**Calculated surface energy and mean nearest-neighbour distance for films that contain magnesium**

Below are surface energy and mean nearest-neighbour distance of 14 films that contain magnesium. All values were calculated in MACE with MACE-MPA-0.

```
crystal            crystal structure    film  surface energy (J/m²)  mean nearest-neighbour distance (Å)
MgGeN2(010)                   Pna2_1  16.6 Å                    1.8                               1.9114
LiMgN(001)                      Pnma   5.0 Å                    1.7                               1.9921
Sr2MgWO6(100)                   I4/m  11.1 Å                    1.2                               2.0396
MgZnO2(010)                       Cm   4.9 Å                    1.2                               1.9258
Mg4Zn3O7(100)                   C2/m   9.5 Å                    1.1                               2.0490
MgZn3O4(010)                      Cm   8.2 Å                    1.0                               1.9491
LaMg2Ni(001)                    Cmcm  16.5 Å                    1.0                               2.7297
Mg2AgPt(110)                  P4/mmm   8.8 Å                    0.9                               2.7366
MgZn2CdO4(010)                    Cm   5.0 Å                    0.9                               1.9610
BaMgGe(100)                   P4/nmm  11.6 Å                    0.7                               3.0006
MgCdSe2(11-20)                  R-3m   5.9 Å                    0.5                               2.7299
MgAu2Sn2Pb(11-20)                R3m   4.6 Å                    0.5                               2.7602
MgTe(11-20)                 wurtzite  20.5 Å                    0.3                               2.7888
Mg3HgSe2S2(11-20)               P3m1   4.1 Å                    0.2                               2.5333
```

The largest mean nearest-neighbour distance belongs to BaMgGe(100), at 3.0006 Å. The smallest mean nearest-neighbour distance belongs to MgGeN2(010), at 1.9114 Å. On the whole, the surface energy is lower where the mean nearest-neighbour distance is larger. Compared with Mg3HgSe2S2(11-20), BaMgGe(100) has the larger mean nearest-neighbour distance (3.0006 Å against 2.5333 Å), yet its surface energy of 0.7 J/m² is higher than the 0.2 J/m² of Mg3HgSe2S2(11-20). The tendency fails for Sr2MgWO6(100) and MgZn3O4(010) too: although the mean nearest-neighbour distance of Sr2MgWO6(100) (2.0396 Å) is larger than that of MgZn3O4(010) (1.9491 Å), its surface energy (1.2 J/m²) is higher than that of MgZn3O4(010) (1.0 J/m²). For MgGeN2(010) the mean nearest-neighbour distance is 1.9114 Å and the surface energy 1.8 J/m², for MgZn3O4(010) they are 1.9491 Å and 1.0 J/m². Similar mean nearest-neighbour distance, clearly different surface energy.